**Results for crystals of space group P3m1: effective electron mass and effective hole mass**

Calculations with GLLB-SC, carried out in GPAW, provide the effective electron mass and effective hole mass of the 15 crystals of space group P3m1 listed below. All crystal structures had been relaxed with PBEsol before the present calculations were made.

| crystal | electron mass (mₑ) | hole mass (mₑ) |
|---|---|---|
| MgZnTe2 | 0.152 | 0.4 |
| SiPbC2 | 0.101 | 0.2 |
| Be5CdSe6 | 0.421 | 0.6 |
| Be2HgS3 | 0.296 | 0.7 |
| SrZnCdAs2 | 0.117 | 0.1 |
| Zn3Cd3SeS5 | 0.171 | 0.4 |
| AlBP2 | 0.297 | 0.4 |
| Mg3AsP | 0.350 | 0.3 |
| Zn2HgTe3 | 0.054 | 0.1 |
| MgPbSe2 | 0.468 | 0.6 |
| GaAlP2 | 0.300 | 0.4 |
| AlGa2Sb3 | 0.037 | 0.1 |
| MgCdSe2 | 0.169 | 0.5 |
| MgZn5Te2S4 | 0.189 | 0.4 |
| ZnPbSe2 | 0.392 | 0.5 |

As a rule, though not without exceptions, the crystals with the larger effective electron mass are also those with the larger effective hole mass. This does not hold for Mg3AsP and MgCdSe2. The effective electron mass is 0.350 mₑ for Mg3AsP and 0.169 mₑ for MgCdSe2, whereas the effective hole mass is 0.3 mₑ for Mg3AsP and 0.5 mₑ for MgCdSe2, so that the effective hole mass of Mg3AsP is smaller. The largest effective electron mass in the table belongs to MgPbSe2 (0.468 mₑ). The smallest belongs to AlGa2Sb3 (0.037 mₑ).